Table of ionisation energy and surface energy for films that contain strontium

For 11 films that contain strontium, we calculated the ionisation energy and surface energy with PBEsol in SIESTA 5.4.2, and the results are gathered in the table below.

| crystal | crystal structure | film | ionisation energy (eV) | surface energy (J/m²) |
|---|---|---|---|---|
| Sr2Si(010) | Pnma | 5.2 Å | 0.55 | 0.6 |
| BaSrF4(11-20) | R-3m | 4.3 Å | 6.55 | 0.6 |
| SrZn2Sb2(10-11) | P-3m1 | 10.4 Å | 4.11 | 0.7 |
| SrMg2Bi2(11-20) | P-3m1 | 7.2 Å | 3.93 | 0.7 |
| SrF2(311) | fluorite | 5.3 Å | 5.78 | 1.1 |
| BaSrZr2O6(100) | I-42m | 8.7 Å | 5.48 | 1.3 |
| SrSnS3(010) | Pnma | 5.8 Å | 6.03 | 0.6 |
| BaSrH4(101) | P4/mmm | 14.1 Å | 3.60 | 0.3 |
| BaSrI2F2(11-20) | R-3m | 4.3 Å | 5.34 | 0.2 |
| SrHfO3(100) | I4/mcm | 11.4 Å | 5.76 | 1.4 |
| SrAl2Si2(11-20) | P-3m1 | 4.2 Å | 3.84 | 1.0 |

Among these crystals, BaSrF4(11-20) has the highest ionisation energy, at 6.55 eV, and Sr2Si(010) the lowest ionisation energy, at 0.55 eV. We find no clear connection between the ionisation energy and the surface energy in these crystals. The 3 crystals that contain fluorine have a mean ionisation energy of 5.89 eV, while the others have a mean of 4.16 eV.